This table lists the maximum zone-centre phonon frequency without LO shift, elastic constant C13 and lattice parameter a of 10 crystals of space group P6_3/m, which I calculated with PET-OMat-S in UPET.

<table>
<tr><th>crystal</th><th>max. phonon at Γ, no LO shift (cm⁻¹)</th><th>C13 (GPa)</th><th>a (Å)</th></tr>
<tr><td>Sn3Sb4</td><td>163</td><td>14.71</td><td>11.7646</td></tr>
<tr><td>Ge3Sb4</td><td>202</td><td>21.86</td><td>11.2918</td></tr>
<tr><td>TlFe3Se3</td><td>285</td><td>10.31</td><td>9.0559</td></tr>
<tr><td>TlFe3S3</td><td>320</td><td>-6.71</td><td>8.6316</td></tr>
<tr><td>Si3Sb4</td><td>321</td><td>29.66</td><td>11.2255</td></tr>
<tr><td>Sn3P4</td><td>355</td><td>21.56</td><td>10.8507</td></tr>
<tr><td>Si3As4</td><td>389</td><td>36.55</td><td>10.3173</td></tr>
<tr><td>Si3P4</td><td>520</td><td>49.41</td><td>9.7769</td></tr>
<tr><td>Sn3N4</td><td>734</td><td>64.47</td><td>8.9421</td></tr>
<tr><td>Si3N4</td><td>1028</td><td>106.27</td><td>7.6615</td></tr>
</table>

I find the highest elastic constant C13 for Si3N4 (106.27 GPa) and the lowest elastic constant C13 for TlFe3S3 (-6.71 GPa). I see a tendency for crystals with a higher maximum zone-centre phonon frequency without LO shift to have a higher elastic constant C13 too, with some exceptions. TlFe3S3 has a higher maximum zone-centre phonon frequency without LO shift than Sn3Sb4 (320 cm⁻¹ against 163 cm⁻¹), yet its elastic constant C13 is lower (-6.71 GPa against 14.71 GPa).